The following 9 films with (100) faces were calculated with SevenNet-l3i5 in SevenNet. The table gives their mean nearest-neighbour distance and surface energy.

```
crystal	crystal structure	film	mean nearest-neighbour distance (Å)	surface energy (J/m²)
TiCu(100)	P4/nmm	9.4 Å	2.561	1.86
CaCdF4(100)	C2/m	6.2 Å	2.352	0.38
ZnPbPF(100)	P4/nmm	7.9 Å	2.341	0.30
BaClF(100)	P4/nmm	6.5 Å	2.768	0.39
HfO2(100)	P4_2/nmc	7.2 Å	2.023	0.94
Ni3Pd(100)	Pmmn	4.2 Å	2.454	1.44
ZrAl3(100)	I4/mmm	8.0 Å	2.808	1.45
NiRhAs(100)	P4/nmm	8.9 Å	2.385	1.14
SiGeN2O(100)	P2_1	14.3 Å	1.695	1.66
```

Across the table, ZrAl3(100) is at the top end of the mean nearest-neighbour distance range with 2.808 Å, and SiGeN2O(100) is at the bottom end with 1.695 Å. The data give no clear connection between surface energy and mean nearest-neighbour distance.